Calculated minimum direct gap and Debye temperature for crystals of three elements

This table covers minimum direct gap and Debye temperature for 16 crystals of three elements. The numbers come from calculations. They were run in Quantum ESPRESSO with PBEsol. The mean atomic mass comes straight from the chemical formula. It is not part of the calculations.

| crystal | minimum direct gap (eV) | mean atomic mass (u) | elastic Debye temperature (K) |
|---|---|---|---|
| KMgBi (P4/nmm) | 0.46 | 91 | 180 |
| Sc2InN3 (I4/mmm) | 0.48 | 41 | 691 |
| CaCd2P2 (P-3m1) | 0.85 | 65 | 326 |
| BaSeS (Cc) | 1.00 | 83 | 178 |
| ZrRhAs (half-Heusler) | 1.41 | 90 | 354 |
| YInS2 (R3m) | 1.63 | 67 | 254 |
| Al2AsP (R3m) | 2.12 | 40 | 444 |
| ZnBeSe2 (P3m1) | 2.20 | 58 | 336 |
| Ag3BrCl2 (I4/mmm) | 2.23 | 79 | 146 |
| Ta2Cd2O7 (Fd-3m) | 2.44 | 64 | 461 |
| NbAlO4 (P2_12_12) | 2.59 | 31 | 697 |
| AlGaO3 (R3m) | 2.98 | 29 | 706 |
| LiNbO3 (P6_3) | 3.25 | 30 | 656 |
| K2IBr (P4/mmm) | 4.04 | 71 | 149 |
| RbZnF3 (cubic perovskite) | 5.16 | 42 | 381 |
| Na2ClF (P4/mmm) | 5.20 | 25 | 363 |

The Debye temperature and the mean atomic mass tend to move in opposite directions. A higher Debye temperature usually comes with a lower mean atomic mass. An exception is Sc2InN3 compared with Na2ClF. Its Debye temperature is higher: 691 K versus 363 K. Its mean atomic mass is higher: 41 u versus 25 u. A further exception follows. For KMgBi, the Debye temperature is 180 K. For Ag3BrCl2, it is 146 K. So KMgBi has the higher Debye temperature. But the mean atomic mass of KMgBi is higher, at 91 u against 79 u for Ag3BrCl2. Among these crystals, AlGaO3 has the highest Debye temperature. Ag3BrCl2 has the lowest one. Averages help here. The 4 crystals that contain oxygen reach a mean Debye temperature of 630 K. The rest give a mean of 317 K.